The values in the table are not measured but calculated: minimum direct gap and volume per atom for 17 crystals that contain germanium, obtained with SCAN in GPAW 26.7.0.

| crystal | structure | minimum direct gap (eV) | volume per atom (Å³) |
|---|---|---|---|
| GeC3O8 | C2 | 4.9 | 8.746 |
| SiGeO4 | F-43m | 4.9 | 18.987 |
| GeC | zinc blende | 3.7 | 11.979 |
| GeC | P6_3mc | 3.4 | 11.958 |
| ZrPtGe | half-Heusler | 2.2 | 19.067 |
| BeGeP2 | I-42d | 1.5 | 17.483 |
| SiGe | Imm2 | 1.3 | 21.292 |
| Si3Ge | P-4m2 | 0.9 | 20.651 |
| Au2GeS3 | Cc | 0.8 | 22.645 |
| Si2Ge | I-4m2 | 0.8 | 20.869 |
| SiGe | P-6m2 | 0.8 | 21.287 |
| Si7Ge | P-43m | 0.6 | 20.353 |
| Si3Ge | Fmm2 | 0.6 | 21.792 |
| Si6GeSn | P-42m | 0.3 | 21.936 |
| SiGe | P-3m1 | 0.3 | 21.303 |
| Ba4GeBr4 | P-43m | 0.3 | 47.544 |
| SiGe15 | P3m1 | 0.2 | 22.544 |

Here the minimum direct gap and the volume per atom tend to move in opposite directions. A case that runs against it is SiGe (Imm2), whose minimum direct gap of 1.3 eV exceeds the 0.6 eV of Si7Ge, while its volume per atom of 21.292 Å³ is larger than the value for Si7Ge, 20.353 Å³.